# Crystals of two elements compared by elastic constant C13 and density of states at the Fermi level

Each row of the table belongs to one of 11 crystals of two elements and shows its elastic constant C13 and density of states at the Fermi level, as VASP calculates them with PBEsol.

```
crystal,C13 (GPa),DOS at the Fermi level (states/eV per atom)
Ga2Se3 (R-3c),44,0.02
MoSi2 (I4/mmm),96,0.08
TiC (P6_3/mmc),90,0.26
HfN (NiAs type),142,0.27
TaSi2 (I4/mmm),109,0.28
ZrN (rock salt),110,0.34
ScAg4 (I4/m),98,0.36
TiAg (P4/nmm),101,0.58
FeNi (P4/mmm),163,0.63
NiCu (R-3m),116,0.78
CuO (wurtzite),144,1.14
```

The lowest density of states at the Fermi level belongs to Ga2Se3 (0.02 states/eV per atom), the highest density of states at the Fermi level to CuO (1.14 states/eV per atom). In most cases, a crystal with a higher density of states at the Fermi level also shows a higher elastic constant C13. The tendency does not hold for TiAg and HfN. Although TiAg has a higher density of states at the Fermi level (0.58 states/eV per atom against 0.27 states/eV per atom), its elastic constant C13 is lower than that of HfN (101 GPa against 142 GPa). The comparison of ScAg4 with TaSi2 shows the same kind of departure. With 0.36 states/eV per atom against 0.28 states/eV per atom, ScAg4 has the higher density of states at the Fermi level, but its elastic constant C13 of 98 GPa is lower than that of TaSi2, which is 109 GPa.